**Crystals that contain copper and their density and Drude plasma energy**

This page gathers density and Drude plasma energy for 7 crystals that contain copper. None of these numbers are measured. They come from r2SCAN+rVV10 calculations run in the unnamed code.

| crystal | structure | density (g/cm³) | Drude plasma energy (eV) |
|---|---|---|---|
| CuSn2 | fluorite | 7.7 | 8.9 |
| AlNi2Cu | P4/mmm | 7.8 | 4.0 |
| AlCuRh2 | P4/mmm | 9.6 | 4.9 |
| TiAlCuRh | F-43m | 7.3 | 3.9 |
| TiAlNiCu | F-43m | 6.4 | 3.3 |
| Al3Cu2Ag | P4/mmm | 6.2 | 7.4 |
| Al2Cu | P2_1/m | 4.6 | 7.7 |

Knowing the density of one of these crystals tells you little about its Drude plasma energy. Among these crystals, AlCuRh2 has the highest density (9.6 g/cm³) and Al2Cu the lowest (4.6 g/cm³).